**Computed mean nearest-neighbour distance, band gap and formation energy of crystals that contain arsenic**

The mean nearest-neighbour distance, band gap and formation energy shown here for 6 crystals that contain arsenic were obtained by calculation, with PBE+D3(BJ) as the method and CP2K as the program. The mean atomic mass is not a calculated result. It follows directly from the formula.

| crystal | mean nearest-neighbour distance (Å) | band gap (eV) | mean atomic mass (u) | formation energy (eV/atom) |
|---|---|---|---|---|
| Ga2SbAsN2 (I-4m2) | 2.209 | 0.000 | 60.7 | 0.2591 |
| In5As3P2 (Imm2) | 2.591 | 0.000 | 86.1 | -0.1858 |
| Zn3As2 (Pn-3m) | 2.546 | 0.000 | 69.2 | 0.0882 |
| SrCa3Zn2As4 (Amm2) | 2.558 | 0.221 | 63.8 | -0.7682 |
| Ga5As3P2 (Imm2) | 2.397 | 0.820 | 63.5 | -0.3605 |
| Ga2InB2As5 (I-4m2) | 2.295 | 0.203 | 65.0 | 0.0658 |

Grouping by whether they contain gallium, we find a mean band gap of 0.341 eV for the 3 that do and 0.074 eV for those that do not. As a rule, though not a strict one, the crystals with a larger band gap are those with a lower formation energy. One exception is Ga5As3P2 compared with SrCa3Zn2As4. Although the band gap of Ga5As3P2 is larger, at 0.820 eV against 0.221 eV, its formation energy of -0.3605 eV/atom is higher than the -0.7682 eV/atom of SrCa3Zn2As4.